The 6 films that contain oxygen in the table below were calculated with PBEsol in Quantum ESPRESSO, and for each we give the electron affinity, band gap and ionisation energy. The crystal structures had been relaxed with PBE before these calculations.

```
crystal          crystal structure                   film  electron affinity (eV)  band gap (eV)  ionisation energy (eV)
KAlMo2O8(10-10)              P-3m1                  4.9 Å                     5.9           0.49                     6.3
ZrGeO4(010)                   Cmmm                 16.9 Å                     6.3           0.92                     7.2
GeO2(001)                        –  9 Å, O at the surface                     6.2           1.88                     8.1
MgSiO3(10-11)                  R-3                  7.9 Å                     2.4           3.16                     5.6
ZrO2(100)                   Pca2_1                  8.0 Å                     3.5           3.68                     7.2
NaNbO3(10-11)                    –  9 Å, O at the surface                     2.7           3.79                     6.4
```

The electron affinity and the band gap largely run against each other here: a larger electron affinity usually comes with a smaller band gap. The trend does not hold for ZrGeO4(010) and KAlMo2O8(10-10). Although the electron affinity of ZrGeO4(010) is larger (6.3 eV versus 5.9 eV), its band gap (0.92 eV) is larger than that of KAlMo2O8(10-10) (0.49 eV).